The following table contains the maximum shift of a host atom, outward shift of the neighbours and defect formation energy of 17 point defects in crystals that contain selenium. None of the values are measured. They were obtained from calculations with PET-OMat-S+D3(BJ) in UPET.

```
crystal      crystal structure                                                                  defect  max. shift of a host atom (Å)  mean outward shift of neighbours (Å)  defect formation energy (eV)
ZrHf2Se3S3                P3m1                                            Zr vacancy, cell of 35 atoms                           1.04                                  0.17                          6.43
CaSeO4                  I4_1/a                                            Se vacancy, cell of 23 atoms                           1.20                                 −0.36                          6.16
ZrHfSe4                  P-3m1  Hf vacancy, +1.5% biaxial strain in the (0001) plane, cell of 23 atoms                           0.83                                  0.00                          6.05
W4Se7S                    P3m1                         S-on-W antisite (site 4 of 4), cell of 36 atoms                           0.09                                  0.06                          4.07
Cd5Se2S3                   R3m                              Cd vacancy (site 1 of 5), cell of 29 atoms                           0.50                                 −0.19                          3.65
Sn2SeS3                   C2/m                        S-on-Sn antisite (site 3 of 3), cell of 24 atoms                           0.35                                 −0.03                          2.80
Zr2SeS3                  P-3m1                                            Se vacancy, cell of 35 atoms                           0.33                                  0.31                          2.73
Al4SeS3                   P3m1                              Al vacancy (site 3 of 4), cell of 31 atoms                           1.25                                 −0.65                          2.64
Cd3TeSeS                  P3m1                                            Se vacancy, cell of 23 atoms                           1.13                                 −0.34                          2.61
TiSn3Se4S4                P3m1                              Se vacancy (site 3 of 4), cell of 47 atoms                           0.28                                  0.25                          1.96
Bi4Se3                    R-3m                       Bi-on-Se antisite (6-fold site), cell of 28 atoms                           0.20                                  0.08                          1.71
In2TeSe                    R3m                                            Te vacancy, cell of 27 atoms                           0.51                                 −0.43                          1.55
Bi2Sb2Te5Se                R3m                    Sb vacancy (next to 3 Se and 3 Te), cell of 29 atoms                           0.20                                  0.10                          1.47
Mo4Te2Se3S3               P3m1                       Te-on-Se antisite (site 1 of 3), cell of 36 atoms                           0.09                                  0.07                          0.66
HfSeS                   P2_1/m                                      Se-on-S antisite, cell of 24 atoms                           0.03                                  0.03                          0.55
CrWSe2S2                  P3m1                                      W-on-Cr antisite, cell of 24 atoms                           0.09                                  0.08                         −0.27
Hf2Se3S                  P-3m1                        S-on-Se antisite (site 1 of 3), cell of 36 atoms                           0.04                                 −0.04                         −0.55
```

As a rule, though not without exceptions, the crystals whose maximum shift of a host atom is larger are also those whose defect formation energy is higher. A case that does not fit is that of the Te vacancy in In2TeSe and the S-on-W antisite in W4Se7S. The maximum shift of a host atom is 0.51 Å for the Te vacancy in In2TeSe and 0.09 Å for the S-on-W antisite in W4Se7S, and the defect formation energy is 1.55 eV and 4.07 eV, so the crystal with the larger maximum shift of a host atom here has the lower defect formation energy. Another case that runs against the tendency involves the Al vacancy in Al4SeS3 and the Hf vacancy in ZrHfSe4. The maximum shift of a host atom is larger for the Al vacancy in Al4SeS3, at 1.25 Å, than for the Hf vacancy in ZrHfSe4, at 0.83 Å, whereas the defect formation energy is lower for the Al vacancy in Al4SeS3 (2.64 eV) than for the Hf vacancy in ZrHfSe4 (6.05 eV). Of all the entries, the Se-on-S antisite in HfSeS shows the smallest maximum shift of a host atom and the Al vacancy in Al4SeS3 the largest, with values of 0.03 Å and 1.25 Å respectively. All defects considered here are neutral. Their energies are given for atoms exchanged with the pure elements.